Data set on crystals of space group P2, with band gap and formation energy

This entry records band gap and formation energy of 11 crystals of space group P2. The values were calculated with PBEsol, using GPAW 26.7.0. The mean atomic mass was not calculated but followed from the formula.

| crystal | band gap (eV) | mean atomic mass (u) | formation energy (eV/atom) |
|---|---|---|---|
| Pb3SbP | 0.000 | 155 | 0.205 |
| ZrVMoSi6 | 0.000 | 45 | −0.560 |
| TaNbSi4 | 0.000 | 64 | −0.621 |
| GeCO4 | 3.836 | 25 | −1.260 |
| SiGeSnPbO8 | 0.960 | 46 | −1.663 |
| Cd2WMoO8 | 2.437 | 53 | −1.834 |
| SiGeSnO6 | 2.860 | 35 | −1.862 |
| Si2GeSnO8 | 2.846 | 31 | −2.141 |
| HfTi2GeO8 | 2.825 | 40 | −2.828 |
| LaLuTaNbO8 | 3.545 | 60 | −3.228 |
| YScTa2O8 | 4.123 | 52 | −3.269 |

A tendency showed between band gap and formation energy: as one rose, the other mostly fell. GeCO4 and HfTi2GeO8 did not fit the tendency. GeCO4 had the larger band gap, 3.836 eV against 2.825 eV, and still the higher formation energy, −1.260 eV/atom against −2.828 eV/atom. Crystals that contain oxygen, 8 in all, averaged 2.929 eV in band gap, against 0.000 eV for the remaining ones.

Band gaps calculated with PBEsol are usually smaller than measured ones. The calculations did not settle whether all of these crystals can be made, and some have never been made.